Results for crystals of space group C2/m that contain nitrogen: band gaps

Collected below are the band gaps of 6 crystals of space group C2/m that contain nitrogen, obtained from AM05 calculations carried out with VASP 6.6.1. Before these calculations, all structures were relaxed with PBE. The column for mean atomic mass stands apart from the others, being derived from the formula rather than calculated.

| crystal | mean atomic mass (u) | band gap (eV) |
|---|---|---|
| YAl5N6 | 25.65 | 1.881 |
| ZrSi3Ge2N8 | 30.91 | 1.109 |
| YSc5N6 | 33.14 | 0.000 |
| YSc6InN8 | 36.59 | 0.348 |
| Ti5SnN6 | 36.84 | 0.000 |
| Zr3Ti2N5 | 43.94 | 0.000 |

A higher mean atomic mass generally goes along with a smaller band gap in this table. The tendency is not without exceptions. Thus YSc6InN8 has a higher mean atomic mass than YSc5N6 (36.59 u against 33.14 u), yet its band gap is larger: 0.348 eV compared with 0.000 eV.